## Calculated volume per atom and formation energy for crystals of space group Cm

The table below gives the volume per atom and formation energy of 9 crystals of space group Cm, as calculated with PBEsol in GPAW.

```
crystal,volume per atom (Å³),formation energy (eV/atom)
BaSrTiPbO6,13.62,-2.4743
MgZn2CdO4,12.82,-1.6218
TaNb5AsP5,15.79,-1.0367
ZnCoO2,11.45,-1.0024
TiSiAs2O,17.14,-0.9322
MgZn2CdTe4,30.64,-0.4822
NaLiMn3Te4,27.39,-0.1884
Cu2HgSiTe3S,25.03,-0.1646
Si8Ge6SnC,20.37,0.1921
```

A tendency can be seen for the volume per atom to be larger where the formation energy is higher. An exception is seen with Si8Ge6SnC and MgZn2CdTe4: Si8Ge6SnC has the higher formation energy (0.1921 eV/atom against −0.4822 eV/atom), yet its volume per atom (20.37 Å³) is smaller than that of MgZn2CdTe4 (30.64 Å³). The mean volume per atom is 27.69 Å³ among the 3 crystals that contain tellurium and 15.20 Å³ among the others. The volume per atom ranges from 11.45 Å³ for ZnCoO2 to 30.64 Å³ for MgZn2CdTe4.

These results say nothing about whether each crystal can be made, and some of the crystals exist only on paper.